## Table of density of states near the Fermi level and volume per atom, crystals that contain hafnium

For 18 crystals that contain hafnium, density of states near the Fermi level and volume per atom were computed. The method was PBE, and the program was VASP. The table shows the results.

| crystal | DOS within 0.2 eV of the Fermi level (states/eV per atom) | volume per atom (Å³) |
|---|---|---|
| BaHfInGe2 (Cmmm) | 0.39 | 25.649 |
| HfTiCr2N4 (P2/m) | 0.26 | 9.743 |
| Hf2RuN3 (I4/mmm) | 0.35 | 11.273 |
| ZrHfSi2 (P2_1/m) | 0.25 | 17.450 |
| HfNi2Sb (P6_3/mmc) | 0.68 | 15.913 |
| HfAl2Co3 (P6/mmm) | 0.83 | 13.669 |
| CaMgHfGe2 (Cmmm) | 0.29 | 21.021 |
| HfNb3N4 (Pm-3m) | 0.45 | 11.002 |
| HfBrCl (P4/nmm) | 1.24 | 22.134 |
| HfTa2NbC4 (Cmmm) | 0.32 | 11.512 |
| Hf2Nb2C3 (I4/mmm) | 0.64 | 13.487 |
| HfSiSe4 (Cmmm) | 0.18 | 23.848 |
| HfTiSi2Ge2 (F222) | 0.35 | 16.166 |
| Hf2CrN3 (I4/mmm) | 0.35 | 11.027 |
| ZrHfN2 (P4/nmm) | 0.31 | 11.899 |
| HfRu2MoN2 (P4mm) | 0.81 | 12.780 |
| ZrHf2NbN4 (Pmm2) | 0.33 | 11.576 |
| ZrHf2Ti2N5 (Imm2) | 0.40 | 11.037 |

Here the density of states near the Fermi level says little about the volume per atom. No clear trend is seen. The volume per atom is largest for BaHfInGe2 (25.649 Å³) and smallest for HfTiCr2N4 (9.743 Å³). The crystals that contain germanium number 3. Their volume per atom is 20.945 Å³ on average, against 13.890 Å³ for the others. Compared with measurement, PBE usually overestimates volumes slightly. Densities are underestimated slightly as a result.